### Calculated net spin moments per atom of crystals of space group R-3m

Below you will find 16 crystals of space group R-3m. Their net spin moments per atom were computed with r2SCAN in VASP 6.6.1. We did not relax the structures with the same method. They had already been relaxed with PBE+U. The mean atomic mass column is not computed by the method. It is fixed by the formula of each crystal.

| crystal | mean atomic mass (u) | net moment per atom (μB) |
|---|---|---|
| Cs2CoAuF6 | 63.57 | 0.000 |
| Ca2MnMoO6 | 32.70 | 0.000 |
| MgMn3NiO8 | 28.91 | 0.000 |
| Li2VCo3O8 | 26.40 | 0.000 |
| V2Cd2PbO8 | 50.92 | 0.000 |
| Ba4CrW2O12 | 61.10 | 0.105 |
| VAl3Ag4O8 | 43.21 | 0.120 |
| Li10Mn3F16 | 18.56 | 0.172 |
| Rb2HfMn3F12 | 41.23 | 0.278 |
| Cr3Co2NiO8 | 32.90 | 0.285 |
| Li4Ni3BiO8 | 33.80 | 0.313 |
| V3Mn2Sb3O14 | 38.73 | 0.454 |
| K2LiCr3F12 | 26.06 | 0.500 |
| Fe3Co3O8 | 33.74 | 0.643 |
| Li4Co3RuO8 | 27.10 | 0.811 |
| Sr3Mn10O17 | 36.14 | 1.400 |

Sorting by net spin moment per atom does not bring any clear order into mean atomic mass for this set.